# Results for crystals of three elements: effective electron masses

Calculations with PBE+D4 in CP2K gave the effective electron masses of 8 crystals of three elements. These values are collected in the table. The geometries were not relaxed in these runs. They had been relaxed with PBE+D3(BJ) before. Unlike the other columns, the mean atomic mass is fixed by the formula. It was not calculated.

| crystal | electron mass (mₑ) | mean atomic mass (u) |
|---|---|---|
| AlB5N6 (R32) | 0.98 | 14 |
| B4PN3 (Pmm2) | 0.32 | 15 |
| Al2PN (P-6m2) | 0.14 | 25 |
| As4Se3S3 (Cm) | 0.17 | 63 |
| MgZnBr4 (P2/m) | 0.34 | 68 |
| Ga4TeSe3 (P3m1) | 0.08 | 80 |
| In3Se2S (Cm) | 0.08 | 89 |
| GaIn3Se4 (Cm) | 0.07 | 91 |

The mean atomic mass tends to fall as the effective electron mass rises. It is mostly lower where the effective electron mass is larger. Check MgZnBr4 and Al2PN for yourself. MgZnBr4 has the larger effective electron mass (0.34 mₑ, against 0.14 mₑ for Al2PN), yet its mean atomic mass (68 u) is higher than that of Al2PN (25 u).

4 crystals in the table contain selenium. Their mean effective electron mass is 0.10 mₑ. The others average 0.45 mₑ. The effective electron mass is largest for AlB5N6 and smallest for GaIn3Se4. The values are 0.98 mₑ and 0.07 mₑ.